We calculated the surface energy, mean nearest-neighbour distance, density of states near the Fermi level and work function of 12 films that contain zinc with PBEsol, using GPAW, and list them in the following table.

| crystal | crystal structure | film | surface energy (J/m²) | mean nearest-neighbour distance (Å) | DOS within 0.2 eV of the Fermi level (states/eV per atom) | work function (eV) |
|---|---|---|---|---|---|---|
| Hf4ZnAu(100) | C2/m | 11.4 Å | 2.76 | 2.856 | 1.433 | 4.125 |
| ZnRu2Si(110) | P4/mmm | 4.1 Å | 2.34 | 2.489 | 1.383 | 4.777 |
| Sc2ZnAl(110) | Heusler | 4.7 Å | 1.50 | 2.832 | 1.258 | 3.619 |
| Hf4ZnSn(010) | C2/m | 3.6 Å | 1.92 | 2.811 | 1.175 | 3.673 |
| Ti2ZnSi(110) | Pmmm | 4.5 Å | 1.81 | 2.605 | 1.166 | 4.596 |
| Ti4ZnAs4Se(001) | I4/mmm | 5.1 Å | 0.71 | 2.506 | 1.063 | 4.343 |
| ZnCuSe2(11-20) | R3m | 7.8 Å | 0.48 | 2.332 | 0.555 | 5.574 |
| ZnCuTeS(11-20) | R3m | 5.7 Å | 0.53 | 2.301 | 0.554 | 5.266 |
| ZnAl2Ga2Pt(010) | R3m | 6.3 Å | 1.16 | 2.534 | 0.467 | 4.521 |
| MgZn2(001) | C2/c | 4.8 Å | 0.64 | 2.726 | 0.442 | 3.928 |
| ZnAl2(10-10) | CdI2 type | 9.7 Å | 1.02 | 2.689 | 0.370 | 4.174 |
| Li2ZnGe(110) | F-43m | 8.6 Å | 0.73 | 2.556 | 0.102 | 3.375 |

Of all entries, ZnCuSe2(11-20) has the largest work function, at 5.574 eV, and Li2ZnGe(110) the smallest work function, at 3.375 eV. In most cases, the larger the work function, the smaller the mean nearest-neighbour distance. Hf4ZnAu(100) runs against this trend: its work function is larger than that of Li2ZnGe(110) (4.125 eV against 3.375 eV), yet its mean nearest-neighbour distance is larger (2.856 Å against 2.556 Å).